What follows are 17 single layers with their energy above the bulk, ionisation energy and effective electron mass. Every value comes from our own PBE+D3(BJ) calculations in VASP.

| crystal | energy above the bulk (J/m²) | ionisation energy (eV) | electron mass (mₑ) |
|---|---|---|---|
| CdCl2 | 0.180 | 7.982 | 0.474 |
| MgZnCl4 | 0.201 | 7.890 | 0.485 |
| PtO2 | 0.445 | 6.998 | 1.512 |
| Hg3B2O6 | 0.371 | 6.504 | 0.850 |
| AlAgCl4 | 0.212 | 6.362 | 0.440 |
| GaSe | 0.300 | 5.833 | 0.157 |
| BiSbSe3 | 0.411 | 5.662 | 0.174 |
| BiSbTeSe2 | 0.427 | 5.563 | 0.100 |
| Ga3In3Te2Se4 | 0.311 | 5.498 | 0.172 |
| Bi2Te3 | 0.454 | 5.371 | 0.094 |
| AuBr | 0.295 | 5.346 | 1.613 |
| BiSb3Te3Se3 | 0.430 | 5.035 | 0.111 |
| Bi2Sb4Te9 | 0.454 | 5.020 | 0.098 |
| CuI | 0.329 | 4.700 | 0.352 |
| MnBi2Te4 | 0.448 | 4.672 | 0.706 |
| MgH2O2 | 0.597 | 4.471 | 0.733 |
| CdH2O2 | 0.525 | 4.465 | 0.434 |

Do not look for a trend between the energy above the bulk and the effective electron mass here, because the table does not show one.